# Crystals of four elements: mean nearest-neighbour distance, band gap, formation energy and density

The table below lists the mean nearest-neighbour distance, band gap, formation energy and density of 10 crystals of four elements, all calculated with PBEsol in VASP.

| crystal | structure | mean nearest-neighbour distance (Å) | band gap (eV) | formation energy (eV/atom) | density (g/cm³) |
|---|---|---|---|---|---|
| Al3GaIn2Sb6 | P3m1 | 2.693 | 0.0 | −0.074 | 4.97 |
| ZrHf2SiO8 | C222 | 1.913 | 4.0 | −3.302 | 6.70 |
| AlInAg2Se4 | I-4 | 2.483 | 0.4 | −0.471 | 5.45 |
| Al4CoNiRh2 | P4/mmm | 2.520 | 0.0 | −0.834 | 7.21 |
| NbVWS8 | Cm | 2.189 | 0.0 | −0.410 | 3.30 |
| ScTaNb2Mn2 | Imm2 | 2.626 | 0.0 | −0.024 | 9.10 |
| Al2GaIn2N5 | I-4m2 | 1.985 | 1.0 | −0.680 | 5.63 |
| Ni4Pt3SiGe3 | P3m1 | 2.417 | 0.0 | −0.353 | 11.55 |
| ScNb2GaO8 | C222 | 1.952 | 2.1 | −2.772 | 4.68 |
| Zr2HfPb3O9 | Cmmm | 2.181 | 2.4 | −2.561 | 8.83 |

The 3 crystals that contain oxygen have a mean band gap of 2.8 eV, compared with 0.2 eV for the others. As a rule, though not without exceptions, the crystals whose band gap is larger are those whose formation energy is lower. A case that does not fit is that of AlInAg2Se4 and Al4CoNiRh2. The band gap is 0.4 eV for AlInAg2Se4 and 0.0 eV for Al4CoNiRh2, and the formation energy is −0.471 eV/atom and −0.834 eV/atom, so the crystal with the larger band gap here has the higher formation energy.

Not all of these crystals are necessarily obtainable in practice, since calculations like these cannot show that, and some exist only on paper.